Calculated values only: maximum shift of a host atom and outward shift of the neighbours of 9 point defects in crystals that contain carbon, obtained with UPET 0.3.1 at the PET-MAD-S 1.6 level.

\begin{tabular}{lrrrr}
\hline
crystal & crystal structure & defect & max. shift of a host atom (Å) & mean outward shift of neighbours (Å) \\
\hline
Sr2Sc2As2C & P-6m2 & Sc vacancy (6-fold site), cell of 27 atoms & 0.34 & -0.15 \\
HfAl2W3C2 & P3m1 & W-on-Hf antisite, cell of 32 atoms & 0.11 & -0.03 \\
Hf4CN3 & Pm-3m & C-on-N antisite, cell of 32 atoms & 0.04 & -0.02 \\
Ta5NbC3N3 & Imm2 & C-on-N antisite (next to 5 Ta), cell of 36 atoms & 0.03 & 0.00 \\
Hf3Nb2C5 & R-3m & Hf-on-Nb antisite, cell of 30 atoms & 0.03 & 0.03 \\
Ta3Nb2C5 & C2/m & C vacancy (site 1 of 3), cell of 29 atoms & 0.07 & 0.06 \\
Hf2InC & P6\_3/mmc & Hf vacancy, cell of 31 atoms & 0.10 & 0.10 \\
Si5Ge2C3 & P3m1 & Si-on-C antisite (site 1 of 3), cell of 30 atoms & 0.37 & 0.30 \\
Si3Ge2C & P3m1 & Si-on-C antisite, cell of 24 atoms & 0.32 & 0.32 \\
\hline
\end{tabular}

No clear relation between maximum shift of a host atom and outward shift of the neighbours shows up in this table. Splitting the table, the 3 crystals that contain niobium give a mean maximum shift of a host atom of 0.04 Å, and the remaining ones 0.21 Å.